# Tantalum-doped crystals: change in volume per atom and distance to the site's neighbours

For 14 tantalum-doped crystals, the table gives the change in volume per atom and distance to the site's neighbours as calculated with r2SCAN+rVV10. The calculations were run in VASP 6.6.1.

| crystal | crystal structure | defect | change in volume (%) | mean distance to neighbours (Å) |
|---|---|---|---|---|
| NbCr2 | cubic Laves | Ta-doped, cell of 24 atoms | -0.05 | 2.88 |
| Mo4Te4Se3S | P3m1 | Ta-doped, cell of 48 atoms | 0.51 | 2.76 |
| W3MoTe4Se4 | Pm | Ta-doped, cell of 24 atoms | -0.83 | 2.72 |
| Ti5Ge3 | P6_3/mcm | Ta-doped, cell of 32 atoms | 0.47 | 2.68 |
| Mo4Te3Se4S | P3m1 | Ta-doped, cell of 36 atoms | 0.58 | 2.66 |
| WSnSe4 | P-6m2 | Ta-doped, cell of 24 atoms | 0.30 | 2.62 |
| WMo3Te4S4 | Pm | Ta-doped, cell of 24 atoms | 0.69 | 2.60 |
| NbWSe4 | P-3m1 | Ta-doped, cell of 36 atoms | 0.71 | 2.59 |
| WMoTeSe3 | P3m1 | Ta-doped, cell of 24 atoms | 0.42 | 2.57 |
| W2Mo2Se7S | P3m1 | Ta-doped, cell of 36 atoms | 0.59 | 2.56 |
| NbWSe3S | Pmm2 | Ta-doped, cell of 24 atoms | 0.01 | 2.51 |
| WMoSe2S2 | P3m1 | Ta-doped, cell of 24 atoms | 0.53 | 2.50 |
| Nb2WMoS8 | Pmm2 | Ta-doped, cell of 24 atoms | 0.22 | 2.45 |
| Nb2PC | P6_3/mmc | Ta-doped, cell of 32 atoms | -0.06 | 2.21 |

Ta-doped NbWSe4 has the largest change in volume per atom in the table, 0.71 %, and Ta-doped W3MoTe4Se4 the smallest, -0.83 %. Comparing the change in volume per atom with the distance to the site's neighbours, there is no clear relation between them for this set of crystals.